Calculated Young's modulus, Poisson's ratio and formation energy of crystals that contain platinum

VASP calculations at the PBE level were carried out for 6 crystals that contain platinum, and the resulting Young's modulus, Poisson's ratio and formation energy are tabulated below.

```
crystal      structure  Young's modulus (GPa)  Poisson's ratio  formation energy (eV/atom)
PtPb3S8           R-3m                   45.5             0.25                       -0.08
K2PtC2           P-3m1                   47.2             0.30                       -0.16
Ti3NiPt2Ge3      I-4m2                  169.3             0.31                       -0.79
PtSi              Pnma                  182.7             0.33                       -0.67
MnGaFePt         F-43m                  146.9             0.36                       -0.27
Pd5PtSi3          Amm2                  145.0             0.37                       -0.70
```

The formation energy ranges from -0.79 eV/atom for Ti3NiPt2Ge3 to -0.08 eV/atom for PtPb3S8. Crystals with a higher Young's modulus tend to have a lower formation energy. An exception is formed by PtSi and Ti3NiPt2Ge3: the Young's modulus of PtSi (182.7 GPa) is higher than that of Ti3NiPt2Ge3 (169.3 GPa), yet its formation energy (-0.67 eV/atom) is higher than that of Ti3NiPt2Ge3 (-0.79 eV/atom). The formation energy is -0.27 eV/atom for MnGaFePt and -0.70 eV/atom for Pd5PtSi3, a clear difference, even though the Young's modulus is almost the same (146.9 GPa and 145.0 GPa).